# Data set: crystals that contain hafnium and their elastic constant C33, elastic constant C12, Poisson's ratio and maximum zone-centre phonon frequency without LO shift

This exercise uses calculated data for 8 crystals that contain hafnium. The table gives elastic constant C33, elastic constant C12, Poisson's ratio and maximum zone-centre phonon frequency without LO shift, obtained with PET-OMAD-S in UPET 0.3.1.

| crystal | structure | C33 (GPa) | C12 (GPa) | Poisson's ratio | max. phonon at Γ, no LO shift (cm⁻¹) |
|---|---|---|---|---|---|
| HfNbWC3 | P3m1 | 448 | 168 | 0.2651 | 675.1 |
| Hf2TaC2N | P-3m1 | 451 | 142 | 0.2315 | 664.7 |
| HfMoN | I-4m2 | 246 | 118 | 0.3040 | 618.3 |
| Hf2Ta2CN3 | P-6m2 | 484 | 149 | 0.2684 | 602.8 |
| HfPtRuSi2 | I-4m2 | 358 | 175 | 0.2992 | 580.7 |
| HfCo2Si2 | I4/mmm | 323 | 139 | 0.2682 | 527.3 |
| HfMoSi | P3m1 | 212 | 89 | 0.3804 | 424.0 |
| Hf2Cd | I4/mmm | 121 | 29 | 0.2904 | 140.8 |

Compare any two crystals in the table. In most cases, the one with the higher maximum zone-centre phonon frequency without LO shift also has the higher elastic constant C33. An exception to the trend: HfNbWC3 has a higher maximum zone-centre phonon frequency without LO shift than Hf2Ta2CN3 (675.1 cm⁻¹ against 602.8 cm⁻¹), but a lower elastic constant C33 (448 GPa against 484 GPa). For HfNbWC3 the maximum zone-centre phonon frequency without LO shift is 675.1 cm⁻¹, the highest value in the table. For Hf2Cd it is 140.8 cm⁻¹, the lowest value. Of the crystals in the table, 3 contain carbon. Their average maximum zone-centre phonon frequency without LO shift is 647.5 cm⁻¹. For the remaining crystals the average is 458.2 cm⁻¹.